Listed below are the maximum atomic spin moment and formation energy of 12 crystals of space group F-43m. All values are calculated, with PBE as the method and VASP 6.6.1 as the program.

| crystal | max. spin moment of an atom (μB) | formation energy (eV/atom) |
|---|---|---|
| YFeNi4Se8 | 2.93 | −0.37 |
| Fe5Ag5C2 | 2.63 | 0.50 |
| VMn12Fe10B6 | 2.24 | −0.21 |
| Mn4Al13P4 | 1.19 | −0.24 |
| AlCoNiRu | 1.10 | −0.17 |
| AlCoCuIr | 0.97 | −0.26 |
| AlMo4Se8 | 0.20 | −0.63 |
| Hf4NiIr | 0.00 | −0.56 |
| Lu4CdNi | 0.00 | −0.33 |
| La4MgCo | 0.00 | −0.12 |
| La4CdCo | 0.00 | −0.20 |
| LiLu4Co | 0.00 | −0.12 |

Taking separately the 3 crystals that contain iron, one obtains a mean maximum atomic spin moment of 2.60 μB. The other crystals give a mean of 0.38 μB. Within this set of crystals, the formation energy gives no reliable indication of the maximum atomic spin moment.